For 11 crystals that contain bromine, the band gaps were calculated with HSE06@PBE using GPAW 26.7.0, and the results are collected below. The structures had been relaxed with PBEsol before these calculations. The mean atomic mass is taken from the formulas. It is not an output of the calculations.

```json
[
  {"crystal": "LaSBr", "structure": "P4/nmm", "mean atomic mass (u)": 84, "band gap (eV)": 2.0},
  {"crystal": "LiAg3Br4", "structure": "Pm-3m", "mean atomic mass (u)": 81, "band gap (eV)": 2.1},
  {"crystal": "LuBi2BrO4", "structure": "P4/mmm", "mean atomic mass (u)": 92, "band gap (eV)": 2.3},
  {"crystal": "CdHBrO", "structure": "P6_3mc", "mean atomic mass (u)": 52, "band gap (eV)": 2.8},
  {"crystal": "NaAgIBr", "structure": "R3m", "mean atomic mass (u)": 84, "band gap (eV)": 3.0},
  {"crystal": "KInBrCl", "structure": "P4mm", "mean atomic mass (u)": 67, "band gap (eV)": 3.3},
  {"crystal": "K3IBr2", "structure": "I4/mmm", "mean atomic mass (u)": 67, "band gap (eV)": 5.0},
  {"crystal": "KBrO4", "structure": "I4_1/a", "mean atomic mass (u)": 30, "band gap (eV)": 5.1},
  {"crystal": "CsBrF6", "structure": "R-3", "mean atomic mass (u)": 41, "band gap (eV)": 5.3},
  {"crystal": "NaLiB2Br8", "structure": "Amm2", "mean atomic mass (u)": 58, "band gap (eV)": 5.8},
  {"crystal": "NaLi3Br4", "structure": "Pm-3m", "mean atomic mass (u)": 45, "band gap (eV)": 5.9}
]
```

Crystals with a higher mean atomic mass tend to have a smaller band gap. The trend does not hold for K3IBr2 and CdHBrO, among others: K3IBr2 has the higher mean atomic mass of the two (67 u against 52 u) but a larger band gap (5.0 eV against 2.8 eV). NaLiB2Br8 and KBrO4 likewise deviate from the trend. With 58 u, the mean atomic mass of NaLiB2Br8 is higher than the 30 u of KBrO4, but the band gap of NaLiB2Br8 is larger: 5.8 eV against 5.1 eV. The largest band gap in the table belongs to NaLi3Br4 (5.9 eV), the smallest band gap to LaSBr (2.0 eV).